What follows is a table of 10 crystals of three elements together with their effective hole mass and minimum direct gap. The values are not measured but calculated, using WC as implemented in SIESTA. Before these calculations were made, the structures had been relaxed with a different method, r2SCAN. The mean atomic mass is listed alongside the calculated values, although it follows simply from the composition given by the formula.

| crystal | structure | mean atomic mass (u) | hole mass (mₑ) | minimum direct gap (eV) |
|---|---|---|---|---|
| HfPbO3 | Amm2 | 86.74 | 0.569 | 2.764 |
| PbZrO3 | Amm2 | 69.28 | 0.590 | 2.809 |
| PbTiO3 | Amm2 | 60.61 | 0.463 | 2.364 |
| La2Sn2O7 | Fd-3m | 57.02 | 1.064 | 2.771 |
| SiPbO3 | Amm2 | 56.66 | 0.338 | 1.308 |
| ScInN2 | P3m1 | 46.95 | 0.530 | 0.959 |
| K3TaO8 | I-42m | 35.52 | 3.760 | 3.317 |
| Na2GeO3 | Cmc2_1 | 27.77 | 3.266 | 3.429 |
| Sc5BN6 | R32 | 26.64 | 0.687 | 1.991 |
| Al2BN3 | P3m1 | 17.80 | 0.813 | 4.666 |

The effective hole masses range from 0.338 mₑ for SiPbO3 up to 3.760 mₑ for K3TaO8. The minimum direct gap and the effective hole mass tend to go together: where the minimum direct gap is larger, the effective hole mass is mostly larger as well. Compare HfPbO3 and Sc5BN6. Although the minimum direct gap of HfPbO3 is larger (2.764 eV against 1.991 eV), its effective hole mass (0.569 mₑ) is smaller than the 0.687 mₑ of Sc5BN6. The comparison of Al2BN3 with K3TaO8 also runs against the trend. With a minimum direct gap of 4.666 eV, Al2BN3 exceeds the 3.317 eV of K3TaO8 and thus has the larger minimum direct gap, but its effective hole mass (0.813 mₑ) is smaller than the value of 3.760 mₑ obtained for K3TaO8.